Data: bulk modulus, Debye temperature and formation energy of 8 crystals of space group Pm-3m, each value calculated in MACE with MACE-MPA-0.

| crystal | bulk modulus (GPa) | elastic Debye temperature (K) | formation energy (eV/atom) |
|---|---|---|---|
| Ba3PbO | 34.5 | 184.37 | -1.40 |
| Ba3GeO | 41.1 | 214.14 | -1.30 |
| Ba3SnO | 40.4 | 216.05 | -1.45 |
| Ba3GeS4 | 46.3 | 260.11 | -1.49 |
| La4AsN3 | 96.0 | 349.00 | -1.12 |
| HfNb3N4 | 311.4 | 411.26 | -1.15 |
| Sc4C3N | 154.5 | 643.63 | -0.59 |
| Mg3CuO4 | 161.6 | 738.98 | -2.29 |

The Debye temperature ranges from 184.37 K for Ba3PbO to 738.98 K for Mg3CuO4. A higher bulk modulus generally goes with a higher Debye temperature.

Compare Ba3GeO with Ba3SnO: the bulk modulus is 41.1 GPa and 40.4 GPa, so Ba3GeO has the higher bulk modulus. The Debye temperature of Ba3GeO (214.14 K) is nevertheless lower than that of Ba3SnO (216.05 K). Averaged over the 4 crystals that contain barium, the Debye temperature is 218.67 K. Averaged over the others, it is 535.72 K. Along Ba3GeO 214.14 K, Ba3SnO 216.05 K, Ba3PbO 184.37 K, one element is replaced by the next in its group, and the Debye temperature rises at some steps and falls at others.